Mean nearest-neighbour distance and density of crystals that contain titanium

This table holds calculated values for 17 crystals that contain titanium. It gives their mean nearest-neighbour distance and density. PBE in VASP was used. The mean atomic mass comes from the formula, not from the calculations.

| crystal | structure | mean atomic mass (u) | mean nearest-neighbour distance (Å) | density (g/cm³) |
|---|---|---|---|---|
| TiF3 | ReO3 type | 26.22 | 1.975 | 2.83 |
| MgTi2O4 | Cmcm | 26.29 | 2.041 | 4.38 |
| Ti7CN6 | R-3m | 30.79 | 2.125 | 5.29 |
| Ti4Al2CO | P-3m1 | 34.18 | 2.285 | 4.19 |
| Ti2NbMoO8 | Pm | 34.38 | 1.983 | 5.09 |
| Ti5Nb2C3N4 | R3m | 36.94 | 2.153 | 6.02 |
| TiSi | I-4m2 | 37.98 | 2.516 | 3.94 |
| TiCl2 | fluorite | 39.59 | 2.710 | 3.22 |
| Zr2Ti3N5 | R-3m | 39.61 | 2.179 | 6.19 |
| Ba3Ti3O8 | C2/m | 48.83 | 2.153 | 5.64 |
| TiTaCN | P3m1 | 63.71 | 2.211 | 9.66 |
| TiWCN | P3m1 | 64.43 | 2.162 | 10.30 |
| TiV2W3N6 | Imm2 | 65.44 | 2.130 | 11.25 |
| Zr2TiTaSi4 | Pm | 65.45 | 2.548 | 6.62 |
| TiBr2 | fluorite | 69.22 | 2.888 | 4.65 |
| Ti4Co3Ni5Sn4 | P-43m | 71.04 | 2.626 | 8.30 |
| TiTaAl2Ru4 | P4/mmm | 85.88 | 2.653 | 9.88 |

The largest value of the mean nearest-neighbour distance is 2.888 Å, for TiBr2. The smallest is 1.975 Å, for TiF3. The mean atomic mass and the mean nearest-neighbour distance tend to rise together. A higher mean atomic mass mostly goes with a larger mean nearest-neighbour distance. Compare TiV2W3N6 and Ti4Al2CO. TiV2W3N6 has a higher mean atomic mass, 65.44 u against 34.18 u. Yet its mean nearest-neighbour distance is smaller, 2.130 Å against 2.285 Å. TiWCN and TiSi are another exception. TiWCN has the higher mean atomic mass (64.43 u against 37.98 u), but its mean nearest-neighbour distance is smaller: 2.162 Å against 2.516 Å.